Listed below are the density and maximum zone-centre phonon frequency without LO shift of 12 crystals of space group F-43m, each computed at the PBEsol level with Quantum ESPRESSO.

```json
[
  {"crystal": "InAgPdRe", "density (g/cm³)": 12.95, "max. phonon at Γ, no LO shift (cm⁻¹)": 163.7},
  {"crystal": "SrTiGaIr", "density (g/cm³)": 9.42, "max. phonon at Γ, no LO shift (cm⁻¹)": 215.3},
  {"crystal": "HfAl2Ru", "density (g/cm³)": 8.90, "max. phonon at Γ, no LO shift (cm⁻¹)": 335.6},
  {"crystal": "Li2InAu", "density (g/cm³)": 8.14, "max. phonon at Γ, no LO shift (cm⁻¹)": 358.6},
  {"crystal": "MgZnAl4Se8", "density (g/cm³)": 4.57, "max. phonon at Γ, no LO shift (cm⁻¹)": 375.9},
  {"crystal": "Li2AgGe", "density (g/cm³)": 5.47, "max. phonon at Γ, no LO shift (cm⁻¹)": 377.7},
  {"crystal": "MnAlCoSi", "density (g/cm³)": 6.45, "max. phonon at Γ, no LO shift (cm⁻¹)": 381.4},
  {"crystal": "Be5Pd", "density (g/cm³)": 4.77, "max. phonon at Γ, no LO shift (cm⁻¹)": 869.8},
  {"crystal": "TiSi4GeN8", "density (g/cm³)": 4.55, "max. phonon at Γ, no LO shift (cm⁻¹)": 950.3},
  {"crystal": "HfTiO4", "density (g/cm³)": 2.98, "max. phonon at Γ, no LO shift (cm⁻¹)": 987.1},
  {"crystal": "BeMoO4", "density (g/cm³)": 2.37, "max. phonon at Γ, no LO shift (cm⁻¹)": 1047.1},
  {"crystal": "HgSO4", "density (g/cm³)": 3.29, "max. phonon at Γ, no LO shift (cm⁻¹)": 1103.4}
]
```

The density tended to be lower where the maximum zone-centre phonon frequency without LO shift was higher, with some exceptions. For MnAlCoSi and MgZnAl4Se8, the relation was reversed: MnAlCoSi had the higher maximum zone-centre phonon frequency without LO shift (381.4 cm⁻¹, compared with 375.9 cm⁻¹), yet its density (6.45 g/cm³) was higher than that of MgZnAl4Se8 (4.57 g/cm³). Of the crystals in the table, InAgPdRe had the highest density (12.95 g/cm³) and BeMoO4 the lowest density (2.37 g/cm³).